Data: mean nearest-neighbour distance, formation energy, band gap and density of states near the Fermi level of 6 crystals that contain selenium, each value calculated in VASP with r2SCAN.

\begin{tabular}{lrrrrr}
\hline
crystal & structure & mean nearest-neighbour distance (Å) & formation energy (eV/atom) & band gap (eV) & DOS within 0.2 eV of the Fermi level (states/eV per atom) \\
\hline
Cd2Sn2TeSe3 & P4/mmm & 2.96 & -0.45 & 0.000 & 0.16 \\
CuSe & rock salt & 2.55 & -0.12 & 0.000 & 0.51 \\
Zn5Te3Se2 & C2/m & 2.65 & -0.33 & 0.000 & 0.30 \\
Hg2TeSe & R-3m & 2.94 & -0.06 & 0.000 & 0.57 \\
Ba2AuSbSe4 & Pmmm & 2.97 & -1.05 & 0.000 & 0.20 \\
Zn3Sn2Se4S & Cm & 2.54 & -0.46 & 0.000 & 0.07 \\
\hline
\end{tabular}

In most cases, a crystal whose formation energy is higher also has a higher density of states near the Fermi level. Cd2Sn2TeSe3 and Ba2AuSbSe4 run against this tendency. Cd2Sn2TeSe3 has the higher formation energy, -0.45 eV/atom against -1.05 eV/atom, but its density of states near the Fermi level, 0.16 states/eV per atom, is lower than the 0.20 states/eV per atom of Ba2AuSbSe4. The formation energy ranges from -1.05 eV/atom for Ba2AuSbSe4 to -0.06 eV/atom for Hg2TeSe.